We calculated the outward shift of the neighbours, defect formation energy and maximum shift of a host atom of 16 point defects in crystals that contain tin with SevenNet-l3i5+D3(BJ), using SevenNet 0.13.0, and the results are listed below.

```
crystal,crystal structure,defect,mean outward shift of neighbours (Å),defect formation energy (eV),max. shift of a host atom (Å)
MgSn2O3,P2_1/m,"Mg-on-Sn antisite (site 1 of 2), cell of 24 atoms",0.0,-1.822,0.033
ZrSnC2,P3m1,"C vacancy (site 4 of 8), cell of 47 atoms",0.0,1.377,0.065
ZrHfSn2S8,P3m1,"S vacancy (site 2 of 8), cell of 35 atoms",0.0,1.636,0.676
Sn2SeS3,P3m1,"S vacancy (site 1 of 3), cell of 23 atoms",0.0,1.715,0.660
SiGeSnN4,Cc,"N vacancy (site 1 of 4), cell of 27 atoms",-0.1,1.740,0.439
SiGe4SnN8,P1,"N vacancy (site 2 of 8), cell of 27 atoms",-0.1,2.124,0.169
MgSn3O4,Pmm2,"Sn vacancy (site 1 of 2), cell of 31 atoms",0.2,2.412,0.334
TiSnS4,P-3m1,"S vacancy (next to 3 Ti), −1.2% biaxial strain in the (0001) plane, cell of 23 atoms",0.2,2.428,0.223
Si4SnC5,Cm,"C vacancy (site 3 of 5), cell of 29 atoms",0.0,3.129,0.068
Sn3SeS5,P3m1,"Sn vacancy (site 1 of 3), cell of 35 atoms",-0.3,3.431,1.053
Si5SnC6,P31m,"C-on-Si antisite (site 2 of 2), cell of 36 atoms",-0.2,3.652,0.234
HfSnS4,P-3m1,"Sn-on-Hf antisite, cell of 24 atoms",0.0,3.690,0.046
SiSn3O8,Cmmm,"O vacancy (next to 3 Sn), cell of 23 atoms",-0.2,4.417,0.279
TiSn2Se5S,P3m1,"Ti vacancy, cell of 35 atoms",-0.1,5.296,0.351
Mg2GeSnN4,Pc,"Ge vacancy, cell of 31 atoms",0.1,9.842,0.176
CdSnO3,C2/m,"Sn vacancy, cell of 29 atoms",0.2,10.041,0.478
```

The highest defect formation energy in the table belongs to the Sn vacancy in CdSnO3 (10.041 eV). The lowest defect formation energy belongs to the Mg-on-Sn antisite in MgSn2O3 (-1.822 eV). Knowing the maximum shift of a host atom of one of these crystals tells you little about its defect formation energy. We consider neutral defects only, with energies for atoms exchanged with the pure elements.